Calculations with PBEsol in Quantum ESPRESSO give the mean nearest-neighbour distance and formation energy listed below for 13 crystals that contain caesium. The mean atomic mass follows from the chemical formula alone and is not a result of the calculations.

| crystal | structure | mean nearest-neighbour distance (Å) | formation energy (eV/atom) | mean atomic mass (u) |
|---|---|---|---|---|
| CsKPt4Se6 | R3m | 2.6110 | -0.6294 | 118.8 |
| CsRbAg4I6 | Amm2 | 2.9711 | -0.8117 | 117.6 |
| CsSnI2Br | Imma | 3.2205 | -1.2023 | 117.1 |
| Cs3RbBr4 | Pm-3m | 3.5587 | -1.8979 | 100.5 |
| CsNa2CuSe2 | P4mm | 2.6780 | -0.5058 | 66.7 |
| Cs2CoAuF6 | Fm-3m | 2.1693 | -1.9247 | 63.6 |
| CsS3Br | R3m | 2.5718 | -0.4171 | 61.8 |
| CsRbMnHgF6 | F-43m | 2.2177 | -2.3656 | 58.8 |
| CsNb2TlO7 | P4/mmm | 2.1092 | -2.0391 | 57.7 |
| CsRbInAgF6 | F-43m | 2.3337 | -2.3817 | 55.5 |
| Cs2TiF6 | P-3m1 | 2.1527 | -3.3085 | 47.5 |
| CsKNiF6 | F-43m | 2.0675 | -2.2338 | 38.3 |
| CsRbNa2Be2F8 | P3 | 1.8499 | -3.0192 | 31.0 |

Of all crystals listed, Cs3RbBr4 has the largest mean nearest-neighbour distance (3.5587 Å), while CsRbNa2Be2F8 has the smallest (1.8499 Å). Crystals with a larger mean nearest-neighbour distance tend to have a higher mean atomic mass as well. An exception is found in Cs3RbBr4 and CsKPt4Se6: although the mean nearest-neighbour distance of Cs3RbBr4 is larger (3.5587 Å against 2.6110 Å), its mean atomic mass is lower than that of CsKPt4Se6 (100.5 u against 118.8 u). A further exception is CsRbInAgF6. Its mean nearest-neighbour distance of 2.3337 Å is larger than the 2.1693 Å of Cs2CoAuF6, yet its mean atomic mass, 55.5 u, is lower than that of Cs2CoAuF6 (63.6 u). For CsKPt4Se6 and CsS3Br, the mean nearest-neighbour distance is nearly equal (2.6110 Å and 2.5718 Å), while the mean atomic mass differs markedly (118.8 u and 61.8 u).

These calculations say nothing about whether each crystal can be made. Some of them exist only on paper.